Volume per atom, band gap and formation energy in a set of crystals that contain barium

Using GPAW 26.7.0 with LDA, we calculated the volume per atom, band gap and formation energy for 17 crystals that contain barium. The table shows what came out. With LDA, calculated band gaps tend to come out smaller than the measured values. As is typical for LDA, the calculated volumes are expected to be a little too small, and the densities a little too high.

| crystal | volume per atom (Å³) | band gap (eV) | formation energy (eV/atom) |
|---|---|---|---|
| BaZnSbF (P4/nmm) | 22.46 | 0.0 | -1.88 |
| BaMg2BiAs (C2/m) | 28.87 | 0.6 | -0.80 |
| BaSrHf2O6 (Amm2) | 13.77 | 3.6 | -3.70 |
| BaLiSb (P6_3/mmc) | 29.77 | 0.5 | -0.99 |
| BaPd2P2 (I4/mmm) | 18.03 | 0.0 | -0.82 |
| BaCdPF (P4/nmm) | 20.92 | 1.0 | -1.93 |
| BaSr2Zn3O6 (C2) | 14.91 | 2.3 | -2.36 |
| Ba2TaGaO6 (Fm-3m) | 12.72 | 4.0 | -3.11 |
| BaSrLi2P2 (Imm2) | 22.60 | 1.0 | -1.00 |
| BaHg2P2 (P-3m1) | 24.33 | 0.0 | -0.47 |
| Ba2TiSbS6 (P-3m1) | 23.02 | 0.0 | -1.40 |
| Ba2PCl (R-3m) | 32.77 | 0.8 | -1.77 |
| BaCdFeH6 (F-43m) | 10.20 | 1.4 | -0.30 |
| Ba3Si2 (P4_32_12) | 31.37 | 0.4 | -0.44 |
| Cs4Ba3Na5 (Amm2) | 55.71 | 0.0 | 0.09 |
| Ba2TaAsO6 (Fm-3m) | 13.74 | 2.2 | -2.82 |
| BaZr2PbO6 (Amm2) | 14.08 | 3.4 | -3.24 |

Cs4Ba3Na5 has the highest formation energy here, 0.09 eV/atom, while BaSrHf2O6 has the lowest formation energy, -3.70 eV/atom. On the whole, the band gap goes down as the formation energy goes up: where the formation energy is higher, the band gap tends to be smaller. BaCdFeH6 and BaZnSbF go against this. Although BaCdFeH6 has the higher formation energy of the two, -0.30 eV/atom against -1.88 eV/atom, its band gap is larger, 1.4 eV against 0.0 eV. The 5 crystals that contain oxygen have a mean formation energy of -3.05 eV/atom, the others one of -0.98 eV/atom.